Using the unnamed code with PBE, we calculated the work function and mean nearest-neighbour distance of 9 films that contain silicon. Here are the numbers.

<table>
<tr><th>crystal</th><th>crystal structure</th><th>film</th><th>work function (eV)</th><th>mean nearest-neighbour distance (Å)</th></tr>
<tr><td>TaSi2(0001)</td><td>P6_222</td><td>6.6 Å</td><td>4.2</td><td>2.6068</td></tr>
<tr><td>WMoSi4(100)</td><td>C2/m</td><td>4.1 Å</td><td>4.7</td><td>2.5226</td></tr>
<tr><td>MoSiGe(100)</td><td>Pmn2_1</td><td>3.4 Å</td><td>4.5</td><td>2.4599</td></tr>
<tr><td>TaNi4Si2Ge(010)</td><td>–</td><td>12 Å, Ta at the surface</td><td>4.4</td><td>2.3370</td></tr>
<tr><td>Co2PtSi6(001)</td><td>Immm</td><td>17.3 Å</td><td>4.9</td><td>2.3269</td></tr>
<tr><td>NiSi2(110)</td><td>fluorite</td><td>9.6 Å</td><td>4.8</td><td>2.3232</td></tr>
<tr><td>Ni2SiGe(010)</td><td>Pmc2_1</td><td>17.2 Å</td><td>4.4</td><td>2.3083</td></tr>
<tr><td>SnGeSiC(11-20)</td><td>R3m</td><td>9.4 Å</td><td>4.5</td><td>2.0698</td></tr>
<tr><td>Ti2SiC(010)</td><td>–</td><td>7 Å, C at the surface</td><td>2.9</td><td>2.0232</td></tr>
</table>

The work function and the mean nearest-neighbour distance appear unrelated in this table, at least in any clear way. For the work function, the range runs from 2.9 eV for Ti2SiC(010) up to 4.9 eV for Co2PtSi6(001).